Calculated bulk modulus, Debye temperature and mean nearest-neighbour distance of crystals of space group P1

Each row of the table is one of 7 crystals of space group P1, and the columns give its bulk modulus, Debye temperature and mean nearest-neighbour distance. The numbers were calculated in UPET with PET-OMat-S.

| crystal | bulk modulus (GPa) | elastic Debye temperature (K) | mean nearest-neighbour distance (Å) |
|---|---|---|---|
| MgZn3Si4N8 | 180.9 | 771.59 | 1.8307 |
| Si8GeSn3 | 67.2 | 388.08 | 2.4249 |
| ZrHfNbNiSi4 | 145.1 | 384.06 | 2.4807 |
| SiGe2Pb | 48.5 | 234.88 | 2.5133 |
| ZnCuAgSnSe4 | 50.7 | 210.67 | 2.4954 |
| Cd4TeSe2S | 43.3 | 179.78 | 2.6519 |
| GeSnTeSe | 29.0 | 174.97 | 2.7560 |

The mean nearest-neighbour distance and the Debye temperature mostly move in opposite directions: a larger mean nearest-neighbour distance usually comes with a lower Debye temperature. SiGe2Pb and ZnCuAgSnSe4 go against this tendency. SiGe2Pb has the larger mean nearest-neighbour distance of the two (2.5133 Å against 2.4954 Å), yet its Debye temperature (234.88 K) is higher than that of ZnCuAgSnSe4 (210.67 K). Of the crystals listed, MgZn3Si4N8 has the highest Debye temperature (771.59 K) and GeSnTeSe the lowest (174.97 K). The mean Debye temperature is 188.47 K among the 3 crystals that contain selenium and 444.65 K among the others.